The table below lists the minimum direct gap, effective electron mass and effective hole mass of 14 crystals that contain indium, which I calculated with PBEsol+D3(BJ) in SIESTA.

| crystal | minimum direct gap (eV) | electron mass (mₑ) | hole mass (mₑ) |
|---|---|---|---|
| AlGa2InO6 (Cm) | 2.27 | 0.243 | 2.82 |
| Ga3InO6 (Cm) | 1.77 | 0.204 | 2.60 |
| Al3InO6 (R3) | 3.65 | 0.367 | 2.20 |
| In3BP4 (P-43m) | 1.02 | 0.266 | 0.46 |
| Cs2InBiF6 (Fm-3m) | 1.58 | 0.380 | 0.27 |
| AlIn5P6 (P3m1) | 1.08 | 0.094 | 0.22 |
| InBSbP (R3m) | 0.86 | 0.302 | 0.18 |
| In2SeS (P-3m1) | 0.58 | 0.087 | 0.17 |
| GaIn3P4 (R3m) | 0.65 | 0.087 | 0.16 |
| In2SeS (R3m) | 0.47 | 0.081 | 0.15 |
| In4TeSe2S (Pm) | 0.36 | 0.084 | 0.14 |
| AlIn2As2P (Imm2) | 0.68 | 0.060 | 0.12 |
| GaInSe2 (R3m) | 0.31 | 0.063 | 0.10 |
| In7As3P4 (Cm) | 0.38 | 0.030 | 0.08 |

The minimum direct gap ranges from 0.31 eV for GaInSe2 to 3.65 eV for Al3InO6. Sorting by effective hole mass roughly sorts by minimum direct gap too, since larger effective hole masses tend to come with larger minimum direct gaps. In2SeS (P-3m1) and AlIn2As2P go against this. In2SeS (P-3m1) has the larger effective hole mass of the two, 0.17 mₑ compared with 0.12 mₑ, but its minimum direct gap, 0.58 eV, is smaller than the 0.68 eV of AlIn2As2P.